**Calculated ionisation energy and minimum direct gap for films that contain iodine**

Here we look at 7 films that contain iodine. For each one, the table gives the ionisation energy and minimum direct gap as calculated with PBE using SIESTA 5.4.2. Before these calculations, the crystal structures had been relaxed with PBEsol.

| crystal | crystal structure | film | ionisation energy (eV) | minimum direct gap (eV) |
|---|---|---|---|---|
| Na3Li3I2Cl4(110) | P2/m | 3.5 Å | 6.12 | 4.01 |
| PtI2(010) | P2_1/c | 17.0 Å | 5.44 | 0.55 |
| Hg2AsI(11-20) | R3m | 6.7 Å | 5.20 | 1.93 |
| CuAgI2(11-20) | P3m1 | 10.8 Å | 5.02 | 1.78 |
| Cs3Rb3IBr2Cl3(010) | Cmm2 | 8.7 Å | 4.69 | 4.32 |
| Y3Si2I(11-20) | P-3m1 | 4.1 Å | 3.37 | 0.50 |
| BaSrPI(11-20) | R3m | 4.6 Å | 2.71 | 1.90 |

It is worth checking whether ionisation energy and minimum direct gap are related. For these crystals, no clear link can be seen.